Calculations were carried out with SIESTA at the PBE+D3 level for 9 crystals that contain oxygen. The Poisson's ratio, Debye temperature and formation energy obtained are listed below. Unlike the other quantities, the mean atomic mass follows from the composition alone and was not obtained from the calculations.

| crystal | Poisson's ratio | elastic Debye temperature (K) | formation energy (eV/atom) | mean atomic mass (u) |
|---|---|---|---|---|
| LiBiO3 (R-3c) | 0.27 | 396.4 | -1.1851 | 52.8 |
| LiAuO (I4/mmm) | 0.36 | 230.2 | -0.9842 | 73.3 |
| ZnO (wurtzite) | 0.40 | 351.3 | -1.4877 | 40.7 |
| CdSnO3 (R32) | 0.34 | 377.1 | -1.4494 | 55.8 |
| Ba2ZnHgO4 (P4/mmm) | 0.36 | 196.8 | -1.8689 | 75.6 |
| SiCO4 (C222_1) | 0.14 | 695.6 | -1.8429 | 17.3 |
| AlGa2InO6 (R3) | 0.29 | 590.2 | -2.0568 | 37.7 |
| MgZnAl4O8 (F-43m) | 0.28 | 754.3 | -2.9113 | 23.3 |
| In2Ag3BiO6 (C2/m) | 0.40 | 228.8 | -1.0507 | 71.5 |

A tendency is observed for the Debye temperature to be lower where the Poisson's ratio is higher. Not every pair fits. For ZnO the Poisson's ratio is 0.40 and the Debye temperature is 351.3 K. For Ba2ZnHgO4 they are 0.36 and 196.8 K. The Debye temperature of ZnO is higher, although its Poisson's ratio is higher.